The table lists volume per atom and effective hole mass for 11 crystals that contain copper, calculated at the r2SCAN level with the unnamed plane-wave code.

| crystal | structure | volume per atom (Å³) | hole mass (mₑ) |
|---|---|---|---|
| CuSeCN | P6_3mc | 19.540 | 0.58 |
| Cu3AgSO | R3m | 16.471 | 0.69 |
| MgCu2SiSe4 | I-42m | 21.926 | 0.44 |
| MgCu2SiSe2S2 | Fmm2 | 20.164 | 0.57 |
| Cu2HgSiSe3S | Cm | 21.649 | 0.27 |
| LiGa2CuTe4 | I-42m | 28.320 | 0.26 |
| Cu2S | P4_32_12 | 14.555 | 1.01 |
| SrCu2S2 | I4/mmm | 17.804 | 1.52 |
| Mg2AlCuTe4 | I-42m | 30.498 | 0.56 |
| GaCu2BSe4 | I-4 | 19.294 | 0.42 |
| NaCuH2O2 | C2 | 11.149 | 2.47 |

The volume per atom is largest for Mg2AlCuTe4, at 30.498 Å³, and smallest for NaCuH2O2, at 11.149 Å³. Volume per atom and effective hole mass tend to move in opposite directions across the table. An exception is Mg2AlCuTe4: its volume per atom is larger than that of Cu2HgSiSe3S (30.498 Å³ against 21.649 Å³), yet its effective hole mass is larger (0.56 mₑ against 0.27 mₑ). Averaged over the 3 crystals that contain magnesium, the volume per atom is 24.196 Å³. The remaining crystals average 18.598 Å³.